Calculations with PBE in VASP supplied the transverse speed of sound and lattice parameter a shown below for 10 crystals with the Heusler structure.

```
crystal  transverse speed of sound (km/s)  a (Å)
ScInPd2                              2.11   6.59
LuMgZn2                              2.28   6.74
CoRu2Sn                              2.51   6.19
LiMg2Ga                              2.76   6.67
FeRu2Sn                              2.92   6.22
AlRu2Mo                              3.00   6.11
MgFeCo2                              3.11   5.81
TaAlFe2                              3.68   5.91
NbAlFe2                              4.14   5.91
VAlFe2                               4.51   5.70
```

In this table the highest transverse speed of sound belongs to VAlFe2 (4.51 km/s) and the lowest to ScInPd2 (2.11 km/s). A larger lattice parameter a generally goes with a lower transverse speed of sound in this table, with some exceptions.

Compared with MgFeCo2, NbAlFe2 has the larger lattice parameter a (5.91 Å against 5.81 Å) and yet the higher transverse speed of sound (4.14 km/s against 3.11 km/s). Averaged over the 4 crystals that contain aluminium, the transverse speed of sound is 3.83 km/s. The remaining crystals average 2.61 km/s.